Calculated maximum atomic spin moment and gap between filled and empty levels of point defects in crystals that contain nitrogen

Calculations with rVV10 in the unnamed plane-wave code provided the maximum atomic spin moment and gap between filled and empty levels of 7 point defects in crystals that contain nitrogen, which are presented in the following table.

```
crystal   crystal structure                                   defect  max. spin moment of an atom (μB)  gap between filled and empty levels (eV)
CoC2S2N2               C2/m             Co vacancy, cell of 27 atoms                             0.417                                      0.00
PdN2O6               P2_1/c               Si-doped, cell of 36 atoms                             0.408                                      0.22
HgCN2                P2_1/c               Cu-doped, cell of 32 atoms                             0.470                                      0.29
AgNO2                  Imm2                S-doped, cell of 32 atoms                             0.127                                      0.46
AlB6N7                   R3  far pair of C dopants, cell of 56 atoms                             0.245                                      0.50
BN                    P-6m2                                  3.12% C                             0.210                                      0.59
AlB5N6                   Cm               Se-doped, cell of 36 atoms                             0.151                                      0.84
```

On the whole, a larger maximum atomic spin moment is accompanied by a smaller gap between filled and empty levels. An exception is BN with 3.12% C. Its maximum atomic spin moment (0.210 μB) is larger than that of S-doped AgNO2 (0.127 μB), yet its gap between filled and empty levels, 0.59 eV, is larger than the 0.46 eV of S-doped AgNO2.